**Results for selenium-doped crystals: substitution energy and gap between filled and empty levels**

This table gives the substitution energy and gap between filled and empty levels for 9 selenium-doped crystals. The values come from calculations with PBEsol, done in CP2K 2026.2.

| crystal | crystal structure | defect | substitution energy (eV) | gap between filled and empty levels (eV) |
|---|---|---|---|---|
| SiO2 | P3_221 | Se-doped, cell of 27 atoms | 7.85 | 4.053 |
| SrBi2O6 | P-31m | Se-doped, cell of 27 atoms | 1.99 | 0.088 |
| ZrHfSn2S8 | C2/m | Se-doped, cell of 24 atoms | 0.31 | 0.096 |
| GaIn4SbP4 | R3m | Se-doped, cell of 30 atoms | 0.19 | 0.000 |
| Al7Sb3As2P2 | R3m | Se-doped, cell of 42 atoms | 0.16 | 0.000 |
| Cs2S3 | Cmc2_1 | Se-doped, cell of 30 atoms | 0.14 | 1.185 |
| ZrSn3S8 | R-3m | Se-doped, cell of 24 atoms | 0.13 | 0.447 |
| Ga5BAs6 | Pmm2 | Se-doped, cell of 24 atoms | 0.13 | 0.000 |
| VAg3Te4 | P-43m | Se-doped, cell of 32 atoms | −0.42 | 0.408 |

The data give no clear trend between the gap between filled and empty levels and the substitution energy. The defects are neutral. Their energies are for atoms exchanged with the pure elements.